Table: defect formation energy and gap between filled and empty levels of point defects in crystals that contain calcium

The table below lists the defect formation energy and gap between filled and empty levels of 11 point defects in crystals that contain calcium, all calculated with r2SCAN in GPAW.

| crystal | crystal structure | defect | defect formation energy (eV) | gap between filled and empty levels (eV) |
|---|---|---|---|---|
| CaBr2 | P4_2/mnm | Ca vacancy, cell of 23 atoms | 2.04 | 0.00 |
| CaSeO4 | I4_1/a | Se vacancy, cell of 23 atoms | 6.47 | 0.92 |
| CaCO3 | R-3c | O vacancy, cell of 29 atoms | 5.00 | 3.66 |
| SrCaSi | Pnma | Ca-on-Sr antisite, cell of 24 atoms | 0.08 | 0.72 |
| SrCaAsI | Pmm2 | Sr vacancy, cell of 31 atoms | 3.29 | 0.91 |
| CaLiP | P-62m | Li vacancy, cell of 26 atoms | 2.25 | 0.00 |
| Ca3AsCl3 | Pm-3m | Cl interstitial, cell of 29 atoms | -0.45 | 0.00 |
| CaMg3H8 | Immm | Mg vacancy (site 2 of 2), cell of 23 atoms | 3.36 | 2.31 |
| CaB6 | Pm-3m | Ca vacancy, cell of 55 atoms | 2.04 | 0.00 |
| CaCN2 | R-3m | Ca interstitial, cell of 33 atoms | 2.27 | 0.92 |
| CaWO4 | I4_1/a | W vacancy, cell of 23 atoms | 13.80 | 0.94 |

In most cases, a crystal with a higher defect formation energy also showed a larger gap between filled and empty levels. Against this tendency, the gap between filled and empty levels of the Li vacancy in CaLiP (0.00 eV) was smaller than that of the Ca-on-Sr antisite in SrCaSi (0.72 eV), even though the Li vacancy in CaLiP had the higher defect formation energy (2.25 eV against 0.08 eV). Another exception was found for the Se vacancy in CaSeO4 and the Mg vacancy in CaMg3H8. The Se vacancy in CaSeO4 showed a higher defect formation energy than the Mg vacancy in CaMg3H8, 6.47 eV against 3.36 eV, while its gap between filled and empty levels was smaller, 0.92 eV against 2.31 eV. The 3 crystals that contain oxygen had a mean gap between filled and empty levels of 1.84 eV. The others had a mean of 0.61 eV.